### Films with (101) faces and their calculated minimum direct gap, electron affinity and ionisation energy

The table below lists the minimum direct gap, electron affinity and ionisation energy of 7 films with (101) faces, calculated with r2SCAN in VASP. The calculations were performed on crystal structures that had first been relaxed with PBE.

| crystal | crystal structure | film | minimum direct gap (eV) | electron affinity (eV) | ionisation energy (eV) |
|---|---|---|---|---|---|
| PtS(101) | P4_2/mmc | 18.3 Å | 0.6 | 5.1 | 5.66 |
| TiO2(101) | rutile | 12.5 Å | 2.3 | 4.6 | 6.93 |
| BaRu2As2(101) | I4/mmm | 4.0 Å | 0.2 | 4.1 | 4.32 |
| Bi2SeO2(101) | I4/mmm | 3.7 Å | 2.2 | 3.4 | 5.35 |
| Bi2TeO2(101) | I4/mmm | 11.5 Å | 1.0 | 3.3 | 4.14 |
| Bi2SO2(101) | I4/mmm | 11.1 Å | 2.1 | 2.9 | 5.00 |
| HfO2(101) | P4_2/nmc | 11.9 Å | 4.8 | 2.4 | 7.09 |

Among these crystals, the minimum direct gap is largest for HfO2(101) (4.8 eV) and smallest for BaRu2As2(101) (0.2 eV). As a general tendency, rather than a rule, the crystals with a larger minimum direct gap are also those with a higher ionisation energy. Compared with PtS(101), Bi2SO2(101) has the larger minimum direct gap (2.1 eV against 0.6 eV) and nevertheless the lower ionisation energy (5.00 eV against 5.66 eV), contrary to the tendency.